Outward shift of the neighbours, defect formation energy and gap between filled and empty levels for point defects in crystals that contain tungsten

For 7 point defects in crystals that contain tungsten, the outward shift of the neighbours, defect formation energy and gap between filled and empty levels were calculated in VASP at the PBE+D3(BJ) level and are listed in the table.

| crystal | crystal structure | defect | mean outward shift of neighbours (Å) | defect formation energy (eV) | gap between filled and empty levels (eV) |
|---|---|---|---|---|---|
| WMoS4 | P-6m2 | S vacancy (next to 3 Mo), cell of 23 atoms | −0.026 | 3.33 | 0.17 |
| WMo3Se4S4 | P3m1 | Mo vacancy (next to 6 Se), cell of 35 atoms | −0.104 | 5.24 | 0.00 |
| WSe2 | P6_3/mmc | W vacancy, −3% biaxial strain in the (0001) plane, cell of 23 atoms | −0.091 | 3.06 | 0.00 |
| W3MoSe7S | P3m1 | Se vacancy (site 2 of 7), cell of 35 atoms | −0.080 | 3.08 | 0.49 |
| WMoSe2S2 | Pm | Mo-on-W antisite (next to 4 S and 2 Se), cell of 24 atoms | −0.002 | −0.26 | 0.76 |
| WSeS | Pm | S vacancy (site 4 of 4), cell of 23 atoms | −0.050 | 3.67 | 0.52 |
| WMoO4 | P-6m2 | O vacancy (next to 3 W), cell of 23 atoms | −0.015 | 4.66 | 0.18 |

Crystals with a larger gap between filled and empty levels mostly have a larger outward shift of the neighbours as well. The tendency does not hold for the Se vacancy in W3MoSe7S and the S vacancy in WMoS4. With a gap between filled and empty levels of 0.49 eV against 0.17 eV, the Se vacancy in W3MoSe7S still has an outward shift of the neighbours of −0.080 Å, which is smaller than the −0.026 Å of the S vacancy in WMoS4. The pure elements serve as the reservoir for added or removed atoms, and all defects are neutral.